Listed below are 7 crystals that contain calcium together with their Young's modulus, bulk modulus, minimum optical phonon frequency and maximum zone-centre phonon frequency without LO shift. Each value comes from a calculation with MACE-MPA-0 in MACE.

```
crystal              Young's modulus (GPa)  bulk modulus (GPa)  min. optical phonon at Γ (cm⁻¹)  max. phonon at Γ, no LO shift (cm⁻¹)
CaNiCuP2 (I-4m2)                    126.56                88.3                             81.9                                 313.5
CaZn2AsP (P3m1)                      80.49                59.8                             76.4                                 250.0
CaCd5O6 (P-62m)                      67.80                96.6                             66.0                                 408.6
Ca4Mg7Zn (Amm2)                      44.71                31.2                             58.3                                 259.1
CaMg4Ta (P-6m2)                      30.60                36.9                             32.7                                 318.1
CaZr2Pb2 (P4/nmm)                    45.98                52.4                             29.8                                 143.5
Ba2CaTa3O9 (P4/mmm)                 170.54               170.0                           -110.0                                 639.0
```

The highest Young's modulus in the table belongs to Ba2CaTa3O9 (170.54 GPa), and the lowest belongs to CaMg4Ta (30.60 GPa). In most cases, a higher Young's modulus goes together with a higher bulk modulus. One exception: CaNiCuP2 has a higher Young's modulus than CaCd5O6 (126.56 GPa against 67.80 GPa), while the bulk modulus of CaNiCuP2 is lower (88.3 GPa against 96.6 GPa).

Negative values in the phonon frequency table are the usual way of listing imaginary frequencies. Any such entry means the structure, as given, is not stable. Calculations of this kind do not show whether all of these crystals can be made, and some of them exist only on paper.